### Calculated band gaps for crystals that contain mercury

The table below lists band gaps for 6 crystals that contain mercury, calculated with ωB97X in VASP 6.6.1. Structural relaxation was done beforehand with r2SCAN. The mean atomic masses were worked out from the formulas alone.

```
crystal,structure,band gap (eV),mean atomic mass (u)
TlAgHg2Te4,I-42m,3.495,153
HgS,zinc blende,4.472,116
ZnHg3S4,P-43m,5.246,99
ZnHgSeS,R3m,5.509,94
ZnHgS2,P-4m2,5.901,83
Zn3HgS4,P-43m,6.867,66
```

In this set, each step up in band gap is a step down in mean atomic mass, for every crystal. Of all entries, Zn3HgS4 shows the largest band gap (6.867 eV) and TlAgHg2Te4 the smallest (3.495 eV).